**Films with (110) faces: mean nearest-neighbour distance and surface energy**

The values in this table are calculated mean nearest-neighbour distance and surface energy for 11 films with (110) faces, obtained with SevenNet-l3i5 as implemented in SevenNet 0.13.0.

```
crystal,crystal structure,film,mean nearest-neighbour distance (Å),surface energy (J/m²)
CaLi2Si(110),P4/mmm,7.5 Å,2.703,0.33
Ir(110),fcc,16.3 Å,2.695,2.81
Ti2AlCu(110),Pmmm,9.2 Å,2.685,1.40
ZnTe(110),zinc blende,4.4 Å,2.602,0.17
TiCo2Sn(110),Heusler,4.3 Å,2.485,1.22
AlCo(110),CsCl type,12.0 Å,2.431,1.82
CoGe(110),C2/m,10.6 Å,2.379,1.26
TiNiSi(110),half-Heusler,7.8 Å,2.355,1.90
MgO(110),rock salt,7.4 Å,2.059,2.08
Li2O(110),antifluorite,11.5 Å,1.980,0.90
SrCO3(110),Pnma,8.4 Å,1.525,0.60
```

CaLi2Si(110) has the largest mean nearest-neighbour distance, 2.703 Å, while SrCO3(110) has the smallest, 1.525 Å. Sorting the crystals by surface energy reveals no clear pattern in the mean nearest-neighbour distance.